Below are 11 crystals that contain indium with their formation energy, volume per atom and density. Each value was calculated in VASP 6.6.1 with N12.

```
crystal               formation energy (eV/atom)  volume per atom (Å³)  density (g/cm³)
In2Ir (I4/mcm)                            -0.193                 19.59            11.92
InAuO2 (P6_3/mmc)                         -0.960                 14.62             9.76
InNi3Sn2 (P6/mmm)                         -0.374                 16.73             8.74
Ga2In2Bi3As (Pmm2)                         0.051                 32.85             6.77
In6Bi2Sb3P (Cm)                            0.023                 34.29             6.07
In6Sb3PN2 (Cm)                             0.311                 26.06             5.91
In6Sb3As2P (Cm)                           -0.073                 30.76             5.56
In3AgP2Te2 (P-4m2)                        -0.173                 28.87             5.53
InCuSeS (I2_12_12_1)                      -0.404                 22.47             5.35
InCuSeS (P-4)                             -0.404                 22.48             5.34
NaIn3P2Te2 (P-4m2)                        -0.303                 30.68             4.63
```

The volume per atom is largest for In6Bi2Sb3P and smallest for InAuO2. The values are 34.29 Å³ and 14.62 Å³. In most cases, the volume per atom is larger where the formation energy is higher. This is a tendency, not a rule. In6Sb3PN2 is an exception. Its formation energy is higher than that of In6Sb3As2P (0.311 eV/atom against -0.073 eV/atom). Yet its volume per atom is smaller: 26.06 Å³ against 30.76 Å³. Likewise, In2Ir has a higher formation energy than InCuSeS (P-4), -0.193 eV/atom against -0.404 eV/atom, but a smaller volume per atom, 19.59 Å³ against 22.48 Å³. The 5 crystals that contain phosphorus have a mean volume per atom of 30.13 Å³. The others have a mean of 21.46 Å³.